**Computed band gap and mean nearest-neighbour distance for films that contain sodium**

The table below lists the band gap and mean nearest-neighbour distance of 11 films that contain sodium. I calculated all values with PBEsol in Quantum ESPRESSO.

```
crystal           crystal structure                     film  band gap (eV)  mean nearest-neighbour distance (Å)
Na2HgSn(110)                  F-43m                    7.6 Å            0.0                                3.029
NaSr2La3(11-20)                   –  12 Å, Na at the surface            0.0                                3.436
Na11Ag4Bi5(110)                   –  13 Å, Ag at the surface            0.0                                3.057
NaS(10-10)                    P-62m                   17.6 Å            0.2                                2.465
Na3LiO2(111)                      –  13 Å, Li at the surface            2.1                                2.370
Na2TaNbO6(11-20)                R-3                    8.2 Å            2.5                                1.985
NaScO2(11-20)                  R-3m                    7.9 Å            2.9                                2.111
NaLiAl2O4(010)                 C2/m                    5.7 Å            3.6                                1.862
NaN3(100)                      C2/m                   11.8 Å            4.1                                1.501
NaBr(001)                 rock salt                   14.8 Å            4.2                                2.940
NaBrO3(001)                   P2_13                    6.7 Å            4.4                                1.819
```

In most cases, the crystal with the larger band gap has the smaller mean nearest-neighbour distance. The tendency does not hold for NaBr(001) and Na2TaNbO6(11-20): although the band gap of NaBr(001) (4.2 eV) is larger than that of Na2TaNbO6(11-20) (2.5 eV), the mean nearest-neighbour distance of NaBr(001) (2.940 Å) is larger than that of Na2TaNbO6(11-20) (1.985 Å). I find the largest mean nearest-neighbour distance for NaSr2La3(11-20) (3.436 Å) and the smallest for NaN3(100) (1.501 Å).